The 8 crystals of space group I4_1md that contain nitrogen in the table below are compared by their density, density of states near the Fermi level and lattice parameter c. Every entry is a calculated value, obtained with PBEsol as implemented in the unnamed code.

```
crystal	density (g/cm³)	DOS within 0.2 eV of the Fermi level (states/eV per atom)	c (Å)
TiSiN	4.5	0.751	7.63
VMoN	8.1	0.475	7.73
WMoN	13.8	0.635	7.92
TiWN	11.6	0.564	7.94
TiMoN	7.4	0.818	8.09
TiNbCN	6.8	0.343	8.70
HfNbCN	10.9	0.303	9.01
ZrNbCN	7.6	0.325	9.05
```

The table points to an inverse tendency: the density of states near the Fermi level mostly declines as the lattice parameter c grows. One departure from the rule concerns TiMoN and VMoN. Although TiMoN has the larger lattice parameter c (8.09 Å, compared with 7.73 Å), its density of states near the Fermi level of 0.818 states/eV per atom is higher than the 0.475 states/eV per atom of VMoN. Of all the entries, ZrNbCN shows the largest lattice parameter c and TiSiN the smallest: 9.05 Å against 7.63 Å.